**Change in volume per atom and distance to the site's neighbours for a set of point defects in crystals that contain silicon**

Listed are 10 point defects in crystals that contain silicon together with their change in volume per atom and distance to the site's neighbours. The values were calculated in MACE with MACE-MPA-0+D3(BJ).

\begin{tabular}{lrrrr}
\hline
crystal & crystal structure & defect & change in volume (\%) & mean distance to neighbours (Å) \\
\hline
Al2SiO5 & P-1 & Cd-doped, cell of 32 atoms & 5.631 & 2.1774 \\
Si5SnC6 & P3m1 & P-doped, cell of 36 atoms & -0.353 & 1.8272 \\
TiSiC2 & P3m1 & 16.7\% Bi & 4.797 & 2.2644 \\
In4SiGe3O14 & R-3m & Ga-doped, cell of 44 atoms & 0.830 & 1.9874 \\
SiGeO4 & C222\_1 & Ga-doped, cell of 24 atoms & 2.159 & 1.8297 \\
KAlSiO4 & P6\_3 & 4.17\% N & 0.032 & 1.7051 \\
SiC & R3m & B-doped, +2\% biaxial strain in the (111) plane, cell of 32 atoms & -0.767 & 1.7875 \\
Si3Ge3N8 & P-6 & S-doped, cell of 28 atoms & 4.365 & 2.1116 \\
ZnSiN2 & R3m & Bi-doped, cell of 28 atoms & 4.566 & 2.2463 \\
Mg2SiSnO6 & R3 & Fe-doped, cell of 40 atoms & 2.120 & 1.9774 \\
\hline
\end{tabular}

With 5.631 %, Cd-doped Al2SiO5 shows the largest change in volume per atom of the set, while B-doped SiC, with −0.767 %, shows the smallest. The change in volume per atom and the distance to the site's neighbours tend to increase together: where the change in volume per atom is larger, the distance to the site's neighbours is mostly larger too. One departure from this pattern concerns Ga-doped SiGeO4 and Ga-doped In4SiGe3O14. The change in volume per atom of Ga-doped SiGeO4 is larger (2.159 % against 0.830 %), while its distance to the site's neighbours is smaller (1.8297 Å against 1.9874 Å).